This table gives 7 crystals of space group P6_3mc and their birefringence and formation energy. All values come from PBEsol calculations run in the unnamed code.

| crystal | birefringence, extraordinary less ordinary index | formation energy (eV/atom) |
|---|---|---|
| HfGeO4 | 0.0023 | −2.44 |
| YGaCO | −0.3518 | −1.39 |
| GeSnO4 | 0.0000 | −1.37 |
| Al2GaN3 | 0.0432 | −1.17 |
| ZnS | 0.0130 | −0.83 |
| SiC | 0.0576 | −0.27 |
| CuCSN | 0.5872 | 0.16 |

The table shows a tendency. The higher the formation energy, the higher the birefringence, in most cases. The tendency does not hold for YGaCO and HfGeO4. The formation energy of YGaCO is higher: −1.39 eV/atom against −2.44 eV/atom. But its birefringence is lower: -0.3518 against 0.0023.